# Crystals of space group P6_3/mcm that contain antimony: net spin moment per atom, volume per atom and lattice parameter c

The net spin moment per atom, volume per atom and lattice parameter c in this table come from PBE+U calculations in VASP 6.6.1 and cover 6 crystals of space group P6_3/mcm that contain antimony.

| crystal | net moment per atom (μB) | volume per atom (Å³) | c (Å) |
|---|---|---|---|
| Eu5MgSb3 | 3.985 | 32.6 | 7.078 |
| Eu5CuSb3 | 3.891 | 32.3 | 7.320 |
| Gd3CrSb5 | 2.064 | 25.9 | 6.302 |
| Gd3NbSb5 | 0.803 | 26.0 | 6.220 |
| Gd3TiSb5 | 0.785 | 26.0 | 6.245 |
| Eu3ZrBi3Sb2 | 0.779 | 30.6 | 6.545 |

Where the volume per atom is larger, the lattice parameter c is usually larger too. One exception is Gd3NbSb5: its volume per atom is larger than that of Gd3CrSb5 (26.0 Å³ against 25.9 Å³), yet its lattice parameter c is smaller (6.220 Å against 6.302 Å). Averaged over the 3 crystals that contain gadolinium, the lattice parameter c is 6.256 Å, against 6.981 Å for the rest.